**A look at the change in volume per atom and distance to the site's neighbours of point defects in crystals that contain molybdenum**

The table below lists the change in volume per atom and distance to the site's neighbours of 10 point defects in crystals that contain molybdenum. I calculated all values with EAM in LAMMPS 22 Jul 2025.

```
crystal  crystal structure                      defect  change in volume (%)  mean distance to neighbours (Å)
WMo              CsCl type                    12.5% Pb                 4.952                           2.8827
TiTaMo6             P4/mmm  Pb-doped, cell of 32 atoms                 2.374                           2.8570
Ti2Mo5                Fmmm                      20% Ta                 2.010                           2.7984
TiMo2                 Fmmm                      25% Zr                 1.492                           2.8059
WMo2             CdI2 type  Zr-doped, cell of 27 atoms                 0.854                           2.7745
TiMo             CsCl type  Zr-doped, cell of 32 atoms                 0.645                           2.8033
TaWMo2                P2/m                    12.5% Zr                 0.540                           2.8013
W4Mo                  R-3m  Ti-doped, cell of 35 atoms                 0.283                           2.7467
ZrMo2          cubic Laves                     6.25% W                 0.212                           2.6875
Mo                     bcc                    12.5% Fe                -2.780                           2.7026
```

- The change in volume per atom and the distance to the site's neighbours largely move in step: the larger the one, the larger the other, as a rule.
- The rule does not hold for Ti2Mo5 with 20% Ta compared with Zr-doped TiMo. Its change in volume per atom is larger (2.010 % versus 0.645 %), but its distance to the site's neighbours is smaller (2.7984 Å versus 2.8033 Å).
- If I sort the table by change in volume per atom, WMo with 12.5% Pb comes out on top at 4.952 % and Mo with 12.5% Fe at the bottom at -2.780 %.